For 13 point defects in crystals that contain nitrogen, we calculated the change in volume per atom and distance to the site's neighbours with PET-OMAD-S in UPET 0.3.1, and the results are collected in the table below.

\begin{tabular}{lrrrr}
\hline
crystal & crystal structure & defect & change in volume (\%) & mean distance to neighbours (Å) \\
\hline
Ga2InN3 & P3m1 & Ge-doped, cell of 36 atoms & -1.699 & 1.8782 \\
TaNb2N3 & Amm2 & Hf-doped, cell of 30 atoms & 0.580 & 2.2384 \\
Zr2Hf3N5 & Immm & 10\% C & 0.790 & 2.2468 \\
NbMoN2 & Pmm2 & 25\% C & 0.794 & 2.1915 \\
TiWN2 & P-6m2 & 25\% C & 1.472 & 2.1556 \\
TaNb3N4 & Pmm2 & 8.33\% Sb & 1.765 & 2.3815 \\
GeN2 & Pa-3 & 6.25\% F & 1.964 & 2.0241 \\
Zr2HfCN2 & Imm2 & 10\% Cl & 3.192 & 2.5132 \\
Zr6CN5 & C2/m & 6.67\% As & 3.706 & 2.4944 \\
Si3Pb3N8 & C2 & 6.25\% S & 3.879 & 2.2613 \\
Zr4CN3 & Pm-3m & 12.5\% Pb & 4.518 & 2.4388 \\
TaWN2 & P-6m2 & 25\% O & 5.985 & 2.4603 \\
TaNb4N5 & P-6m2 & 25\% Bi & 10.336 & 2.6787 \\
\hline
\end{tabular}

With few exceptions, the distance to the site's neighbours is larger where the change in volume per atom is larger. Exceptions do occur. GeN2 with 6.25% F has a larger change in volume per atom than Zr2Hf3N5 with 10% C (1.964 % against 0.790 %), yet its distance to the site's neighbours is smaller (2.0241 Å against 2.2468 Å). Of all entries, TaNb4N5 with 25% Bi has the largest change in volume per atom (10.336 %) and Ge-doped Ga2InN3 the smallest (-1.699 %).